For 8 point defects in crystals that contain scandium, we calculated the gap between filled and empty levels and defect formation energy with PBEsol, using GPAW 26.7.0, and the results are collected in the table below.

```
crystal       crystal structure                                               defect  gap between filled and empty levels (eV)  defect formation energy (eV)
Sc2AlInN4                  P3m1  N vacancy (next to 1 Al and 3 Sc), cell of 31 atoms                                      0.00                           4.1
Sc2Sb2Te3Se3                  –    Sb vacancy (3-fold site), sheet, cell of 19 atoms                                      0.00                           1.6
ScZnInO4                    R3m                  Zn-on-In antisite, cell of 28 atoms                                      0.00                           2.8
ScAl3In2N6                 P31m                         Al vacancy, cell of 35 atoms                                      0.14                           9.0
ScAlIn2N4                  Cmmm                  In-on-Al antisite, cell of 32 atoms                                      1.05                           2.4
YScInN3                    P3m1                   Sc-on-Y antisite, cell of 24 atoms                                      1.08                          −0.2
ScAlCu2O4                  C2/m                  Sc-on-Al antisite, cell of 32 atoms                                      2.09                          −1.4
ScAlBi2O6                    R3    Al-on-Bi antisite (site 2 of 2), cell of 30 atoms                                      2.67                          −2.4
```

The mean gap between filled and empty levels is 0.45 eV among the 5 crystals that contain indium and 1.59 eV among the rest. There is a broad tendency for the defect formation energy to be lower in crystals whose gap between filled and empty levels is larger. Compare the Al vacancy in ScAl3In2N6 with the Sb vacancy in Sc2Sb2Te3Se3. The gap between filled and empty levels is larger for the Al vacancy in ScAl3In2N6 (0.14 eV against 0.00 eV), but the defect formation energy of the Al vacancy in ScAl3In2N6 is higher (9.0 eV against 1.6 eV).

The defects studied carry no charge, and their energies are for atoms exchanged with the pure elements.